Listed below are 15 point defects in crystals that contain indium with their change in volume per atom and distance to the site's neighbours, as obtained from PBEsol calculations in VASP.

| crystal | crystal structure | defect | change in volume (%) | mean distance to neighbours (Å) |
|---|---|---|---|---|
| InCuO2 | P6_3/mmc | Pb-doped, cell of 32 atoms | 2.44 | 2.333 |
| GaInSb2 | P3m1 | 11.1% Pb | 1.94 | 2.952 |
| GaIn2P3 | P3m1 | Cd-doped, cell of 36 atoms | 0.85 | 2.557 |
| Nb4InC3 | P6_3/mmc | 4.17% Zr | 0.47 | 2.275 |
| AlGaIn2O4 | P-3m1 | Si-doped, cell of 32 atoms | 0.06 | 1.833 |
| InAs | I-4m2 | 12.5% Cd, −3% biaxial strain in the (001) plane | -0.22 | 2.585 |
| GaIn2Te3 | P-3m1 | Si-doped, cell of 24 atoms | -0.31 | 2.892 |
| SrInCdSb2 | P3m1 | 8.33% Sn | -0.32 | 2.911 |
| InPt5P | P4/mmm | Ag-doped, cell of 28 atoms | -0.49 | 2.833 |
| Sc4InN5 | R-3m | 20% O | -0.63 | 2.271 |
| InAlSb2 | Cm | Si-doped, cell of 36 atoms | -1.19 | 3.154 |
| In2AsP | P3m1 | Fe-doped, cell of 36 atoms | -1.81 | 2.348 |
| In2O3 | R-3c | Be-doped, cell of 30 atoms | -1.87 | 2.303 |
| InFe3C | Pm-3m | 25% Al | -1.98 | 2.623 |
| InBSb2 | P-4m2 | 25% Zn | -3.73 | 2.618 |

- In this set, the distance to the site's neighbours shows no clear dependence on the change in volume per atom.
- The change in volume per atom is largest for Pb-doped InCuO2 (2.44 %) and smallest for InBSb2 with 25% Zn (-3.73 %).
- Mean change in volume per atom: 0.64 % for the 4 crystals that contain gallium, -0.85 % for the rest.